### Results for films that contain gallium: electron affinity and band gap

For 12 films that contain gallium, we calculated the electron affinity and band gap with vdW-DF-cx, using SIESTA 5.4.2. The results are collected in the table. For the structure relaxation, PBE was used, which is not the method behind the values shown here.

| crystal | crystal structure | film | electron affinity (eV) | band gap (eV) |
|---|---|---|---|---|
| GaIn3Sb4(010) | Cm | 6.9 Å | 4.26 | 0.30 |
| Ga3InN4(10-10) | – | 11 Å, In at the surface | 4.30 | 0.43 |
| Ga2SbAs(010) | Pmc2_1 | 7.3 Å | 3.99 | 0.45 |
| Ga2InAs3(11-20) | P3m1 | 6.3 Å | 4.52 | 0.48 |
| GaInN2(11-20) | R3m | 10.2 Å | 4.59 | 0.66 |
| AlGa2SbAs2(100) | I-4m2 | 8.4 Å | 3.86 | 0.87 |
| GaInSb2(11-20) | P3m1 | 4.5 Å | 3.58 | 1.40 |
| ScGa3N4(10-10) | – | 11 Å, Sc at the surface | 1.66 | 1.48 |
| GaN(10-10) | – | 11 Å, Ga at the surface | 4.15 | 1.49 |
| Ga3AlN4(10-10) | – | 11 Å, Al at the surface | 3.82 | 1.62 |
| Ga3AsP2(11-20) | P3m1 | 3.9 Å | 3.48 | 1.89 |
| Al3Ga2N5(11-20) | – | 8 Å, Ga at the surface | 3.58 | 2.36 |

The band gap and the electron affinity tend to move in opposite directions in this table, although not every pair of crystals follows the pattern. Not every pair fits. Take GaInN2(11-20) (band gap 0.66 eV, electron affinity 4.59 eV) and GaIn3Sb4(010) (band gap 0.30 eV, electron affinity 4.26 eV): GaInN2(11-20) has the larger band gap, yet its electron affinity is larger. Of all crystals in the table, GaInN2(11-20) has the largest electron affinity (4.59 eV), and ScGa3N4(10-10) has the smallest electron affinity (1.66 eV).